Films that contain potassium: electron affinity, mean nearest-neighbour distance and minimum direct gap

The table below lists the electron affinity, mean nearest-neighbour distance and minimum direct gap of 16 films that contain potassium. I calculated all values with PBE in VASP.

```
crystal         crystal structure                     film  electron affinity (eV)  mean nearest-neighbour distance (Å)  minimum direct gap (eV)
KSb2(010)                    C2/m                    8.4 Å                     3.5                                 3.08                     0.38
KScTeS(11-20)                 R3m                    6.1 Å                     3.2                                 2.74                     1.11
RbKLa2Te4(010)               C2/m                    7.1 Å                     2.9                                 3.24                     1.24
KLuS2(11-20)                 R-3m                    6.0 Å                     2.4                                 2.75                     1.91
KSbO3(11-20)                  R-3                    8.2 Å                     4.1                                 2.11                     2.15
KYS2(11-20)                  R-3m                    8.1 Å                     2.2                                 2.77                     2.53
K3Ag2F5(001)                    –  14 Å, Ag at the surface                     4.5                                 2.55                     2.60
KTlI2(110)                 P4/mmm                    6.1 Å                     2.6                                 3.50                     2.80
CsK2I3(110)                     –   10 Å, K at the surface                     2.3                                 3.83                     2.86
KLaTi2O6(100)               I-42m                    5.5 Å                     2.0                                 1.99                     3.07
KNa2Cl3(110)                    –   8 Å, Na at the surface                     2.6                                 3.10                     3.41
KI(001)                 rock salt                   10.8 Å                     1.8                                 3.56                     3.91
CsKBr2(11-20)                R-3m                    5.0 Å                     1.6                                 3.24                     4.08
K5BrCl4(11-20)               R-3m                    4.6 Å                     1.6                                 3.02                     4.24
K4NaCl5(11-20)               R-3m                    8.8 Å                     1.6                                 2.98                     4.33
KF(001)                         –    8 Å, K at the surface                     0.9                                 2.70                     5.11
```

The minimum direct gaps range from 0.38 eV for KSb2(010) up to 5.11 eV for KF(001). As a rule of thumb, the minimum direct gap and the electron affinity pull in opposite directions here: where the minimum direct gap is larger, the electron affinity tends to be smaller.

The rule does not hold for K3Ag2F5(001) compared with RbKLa2Te4(010). Its minimum direct gap is larger (2.60 eV versus 1.24 eV), but its electron affinity is larger (4.5 eV versus 2.9 eV). Averaging the minimum direct gap gives 3.99 eV for the 3 crystals that contain chlorine and 2.60 eV for all the others.